**Calculated maximum atomic spin moment, density of states near the Fermi level, distance to the site's neighbours and change in volume per atom of point defects in crystals that contain gold**

This table gives the maximum atomic spin moment, density of states near the Fermi level, distance to the site's neighbours and change in volume per atom of 9 point defects in crystals that contain gold, as obtained from PBEsol calculations carried out in the unnamed code.

```
crystal    crystal structure                                           defect  max. spin moment of an atom (μB)  DOS within 0.4 eV of the Fermi level (states/eV per atom)  mean distance to neighbours (Å)  change in volume (%)
TiAu2                 I4/mmm                       Ta-doped, cell of 27 atoms                             0.329                                                       0.70                            2.814                 0.432
In2CoAu2                P3m1                       Li-doped, cell of 30 atoms                             1.085                                                       0.76                            2.795                -0.774
AuSn               NiAs type                       Re-doped, cell of 32 atoms                             1.510                                                       0.42                            2.717                -1.383
CuAu                  P4/mmm                       Co-doped, cell of 32 atoms                             1.610                                                       0.39                            2.716                -0.096
Ti3Au                  Pm-3n                       Mn-doped, cell of 32 atoms                             1.794                                                       1.01                            2.890                -1.061
Ni7Au                  Fm-3m                       Co-doped, cell of 32 atoms                             1.801                                                       1.48                            2.431                -2.027
In4Co7Au                P2/m                       Zn-doped, cell of 24 atoms                             1.915                                                       1.20                            2.713                -1.713
Cr2GaAuO4               C2/m  12.5% Rh, −1% biaxial strain in the (001) plane                             2.265                                                       0.24                            2.020                 0.482
Au5Sn                    R32                        V-doped, cell of 24 atoms                             2.394                                                       0.40                            2.894                -0.528
```

The change in volume per atom is largest for Cr2GaAuO4 with 12.5% Rh (0.482 %) and smallest for Co-doped Ni7Au (-2.027 %). Looking down the table, one sees that the density of states near the Fermi level mostly runs opposite to the change in volume per atom: crystals with a larger change in volume per atom usually have a lower density of states near the Fermi level. A comparison of Ta-doped TiAu2 with V-doped Au5Sn runs against this tendency: Ta-doped TiAu2 has a larger change in volume per atom (0.432 % against -0.528 %), and yet its density of states near the Fermi level, 0.70 states/eV per atom, is higher than the 0.40 states/eV per atom of V-doped Au5Sn.